Table of formation energy, mean nearest-neighbour distance and density of states near the Fermi level for crystals of space group Cmcm

This table gives formation energy, mean nearest-neighbour distance and density of states near the Fermi level for 9 crystals of space group Cmcm, all values calculated with PBEsol in VASP.

```
crystal  formation energy (eV/atom)  mean nearest-neighbour distance (Å)  DOS within 0.2 eV of the Fermi level (states/eV per atom)
NbCu                           0.07                                2.552                                                      0.789
TiCu                          −0.04                                2.556                                                      1.080
TaMo2                         −0.16                                2.706                                                      0.452
NbC                           −0.26                                2.172                                                      0.354
Pt3Ge2                        −0.45                                2.557                                                      0.405
BaGe                          −0.63                                3.013                                                      0.340
GdGa                          −0.65                                2.814                                                      0.837
TiSi                          −0.85                                2.455                                                      0.377
Nb3GeN                        −0.88                                2.251                                                      0.491
```

The mean nearest-neighbour distance of these crystals shows no clear dependence on their formation energy. Among these crystals the mean nearest-neighbour distance is largest for BaGe (3.013 Å) and smallest for NbC (2.172 Å).